Calculated values of density of states near the Fermi level and work function for a set of films that contain bismuth

We ran PBE calculations in SIESTA 5.4.2 for 6 films that contain bismuth, and the table shows the resulting density of states near the Fermi level and work function. Structure relaxation was done in an earlier step, using PBEsol.

| crystal | crystal structure | film | DOS within 0.2 eV of the Fermi level (states/eV per atom) | work function (eV) |
|---|---|---|---|---|
| CaMnBi2(100) | P4/nmm | 6.8 Å | 0.678 | 3.31 |
| Mg4GaBi(11-20) | R-3m | 7.0 Å | 0.492 | 3.49 |
| NiPdBi2(11-20) | P-3m1 | 4.2 Å | 0.533 | 3.71 |
| PtBi2(100) | I4/mmm | 5.1 Å | 0.513 | 3.77 |
| LiPd2Bi(110) | Heusler | 9.1 Å | 0.449 | 3.81 |
| Ga2Pd4BiSb(100) | – | 7 Å, Bi at the surface | 0.409 | 4.13 |

The highest density of states near the Fermi level in this set belongs to CaMnBi2(100) (0.678 states/eV per atom). The lowest belongs to Ga2Pd4BiSb(100) (0.409 states/eV per atom). As a rule of thumb for this set, the larger the work function, the lower the density of states near the Fermi level, with some exceptions. The trend does not hold for NiPdBi2(11-20) and Mg4GaBi(11-20). NiPdBi2(11-20) has a larger work function than Mg4GaBi(11-20) (3.71 eV and 3.49 eV). Its density of states near the Fermi level of 0.533 states/eV per atom is still higher than the 0.492 states/eV per atom of Mg4GaBi(11-20).